For 11 crystals that contain niobium, the minimum direct gaps given here were computed with TASK, using VASP. Atomic positions and cells were taken from a prior relaxation with r2SCAN. The mean atomic mass in the table is not a calculated result but follows directly from the chemical formula.

\begin{tabular}{lrrr}
\hline
crystal & structure & mean atomic mass (u) & minimum direct gap (eV) \\
\hline
NbAlO4 & P2/c & 30.65 & 4.319 \\
NbN & I4\_1md & 53.46 & 0.956 \\
Nb2MoO8 & Cmm2 & 37.25 & 2.382 \\
ScNbO4 & P2/c & 33.64 & 4.478 \\
NbGaO4 & P2/c & 37.77 & 4.230 \\
TaNbAg2O6 & R3 & 58.56 & 2.644 \\
MgNb2S4 & Pnnm & 48.34 & 1.396 \\
NbInO4 & I-4m2 & 45.29 & 3.282 \\
CsNbO3 & P4mm & 54.76 & 3.534 \\
Nb2O5 & Pmmn & 37.97 & 3.916 \\
RbNbO3 & P4mm & 45.27 & 3.554 \\
\hline
\end{tabular}

The minimum direct gap ranges from 0.956 eV for NbN to 4.478 eV for ScNbO4. There is a broad tendency for the mean atomic mass to move opposite to the minimum direct gap, so that a larger minimum direct gap mostly comes with a lower mean atomic mass. Among the crystals that break the pattern are CsNbO3 and Nb2MoO8, where a larger minimum direct gap for CsNbO3 (3.534 eV against 2.382 eV) goes with a higher mean atomic mass (54.76 u against 37.25 u).